The table gives calculated values for 16 films with (11-20) faces. It shows the minimum direct gap, electron affinity and ionisation energy. We used PBE+D3(BJ) in GPAW for all of them. The structures used here come from an earlier relaxation with PBE.

```
crystal              crystal structure                     film  minimum direct gap (eV)  electron affinity (eV)  ionisation energy (eV)
ZnCdO2(11-20)                      R3m                    6.9 Å                      0.9                     4.8                    5.75
Ga2AsP(11-20)                      R3m                    6.0 Å                      0.7                     4.8                    5.22
Ga2AsN(11-20)                     P3m1                    7.3 Å                      0.6                     4.3                    4.92
In4CdAs4S(11-20)                   R3m                    6.5 Å                      0.9                     4.3                    5.03
GaBAs2(11-20)                      R3m                    7.5 Å                      1.0                     4.2                    4.89
Al2Ga2BiSb2P(11-20)                  –    9 Å, P at the surface                      0.6                     4.2                    4.77
CdSnP2(11-20)                      R3m                    4.2 Å                      1.4                     4.1                    5.47
In3As2P(11-20)                    P3m1                    8.6 Å                      1.0                     3.9                    4.93
CdTe(11-20)                   wurtzite                   11.7 Å                      1.5                     3.9                    5.36
Al5B5Sb2N8(11-20)                    –   7 Å, Sb at the surface                      1.4                     3.9                    4.94
GaAlP2(11-20)                     P3m1                    3.9 Å                      2.2                     3.8                    5.89
AlGaSbAs(11-20)                   P3m1                   10.6 Å                      1.0                     3.8                    4.74
MgZnSe2(11-20)                    P3m1                    6.2 Å                      2.5                     3.5                    6.01
Sr2AgAuBi2(11-20)                P-6m2                    9.8 Å                      0.3                     3.5                    3.82
AlGaAsN(11-20)                    P3m1                    3.6 Å                      2.2                     3.3                    5.46
BeSe(11-20)                          –  11 Å, Se at the surface                      3.1                     2.9                    6.03
```

The ionisation energy is highest for BeSe(11-20), at 6.03 eV. It is lowest for Sr2AgAuBi2(11-20), at 3.82 eV. In most cases, a larger minimum direct gap goes with a higher ionisation energy. There may be exceptions.

An exception is Al5B5Sb2N8(11-20). Its minimum direct gap is larger than that of ZnCdO2(11-20), at 1.4 eV against 0.9 eV. Its ionisation energy is lower, though, at 4.94 eV against 5.75 eV. GaBAs2(11-20) and Ga2AsP(11-20) are also an exception. GaBAs2(11-20) has the larger minimum direct gap (1.0 eV against 0.7 eV), but its ionisation energy is lower (4.89 eV against 5.22 eV).